Crystals that contain aluminium: mean nearest-neighbour distance and density

This table summarises the mean nearest-neighbour distance and density of 11 crystals that contain aluminium. The values are not measured but were calculated with PBE in VASP. Of the quantities listed, only the mean atomic mass is independent of the calculations, since it is fixed by the formula.

```
crystal               mean nearest-neighbour distance (Å)  mean atomic mass (u)  density (g/cm³)
La12AlGaAs2 (I4/mmm)                                3.448                119.59             6.69
Al2BiSb (I-42d)                                     2.724                 96.18             5.04
AlGaInSbAs2 (Pmn2_1)                                2.567                 80.52             4.82
Al3InSb2As2 (Cmm2)                                  2.587                 73.64             4.34
LaAl3Ag (I4mm)                                      2.715                 65.55             5.12
AlBSbAs (Pm)                                        2.297                 58.62             4.58
TiTaAl4 (Amm2)                                      2.729                 56.12             5.81
LuAl8Cu4 (I4/mmm)                                   2.636                 49.62             5.41
Y3Al3In2N8 (Pm)                                     2.025                 43.09             4.98
Al3Ga2P5 (I-4m2)                                    2.382                 37.53             2.99
Al2S3 (C2/m)                                        2.291                 30.03             2.60
```

Within this set, the highest density belongs to La12AlGaAs2 (6.69 g/cm³), while the lowest density is found for Al2S3 (2.60 g/cm³). The mean nearest-neighbour distance and the density rise together in most cases, though not in every pair of crystals. Al3InSb2As2 departs from this trend. Its mean nearest-neighbour distance is larger than that of Y3Al3In2N8 (2.587 Å against 2.025 Å), yet its density is lower (4.34 g/cm³ against 4.98 g/cm³). AlBSbAs and Al2S3 have nearly the same mean nearest-neighbour distance, 2.297 Å and 2.291 Å, yet clearly different values of density, 4.58 g/cm³ and 2.60 g/cm³.